### Formation energy, band gap and volume per atom for a set of crystals that contain sodium

All values in the table below are results of calculations with r2SCAN in GPAW. They give the formation energy, band gap and volume per atom of 13 crystals that contain sodium.

```
crystal              formation energy (eV/atom)  band gap (eV)  volume per atom (Å³)
Na3NbS4 (P-43m)                           -1.28          3.201                 40.90
NaBi2 (cubic Laves)                       -0.14          0.000                 34.36
NaAl2AgTe4 (I-4)                          -0.62          2.017                 32.38
Na2IBr (P4/mmm)                           -1.74          4.602                 30.33
NaPb (P4/mmm)                             -0.23          0.000                 27.75
KNaCl2 (P4/mmm)                           -2.12          5.515                 27.05
NaGaSe2 (I-42d)                           -1.02          2.393                 26.46
Na3BSe3 (C2/c)                            -0.96          2.446                 23.38
Na3NbS4 (I-43m)                           -1.32          2.134                 22.80
NaS (P-62m)                               -1.02          1.182                 22.30
NaAlSi (P4/nmm)                           -0.15          0.000                 20.66
NaPt3B (P6/mmm)                           -0.49          0.000                 14.83
NaSbF4 (R-3m)                             -2.53          4.063                 14.19
```

The highest formation energy in the table belongs to NaBi2, with -0.14 eV/atom, and the lowest to NaSbF4, with -2.53 eV/atom. A higher formation energy goes, as a rule, with a smaller band gap. The tendency does not hold for Na3BSe3 and Na3NbS4 (I-43m). With a formation energy of -0.96 eV/atom, Na3BSe3 exceeds Na3NbS4 (I-43m) (-1.32 eV/atom), but the band gap of Na3BSe3, 2.446 eV, is larger than that of Na3NbS4 (I-43m), 2.134 eV.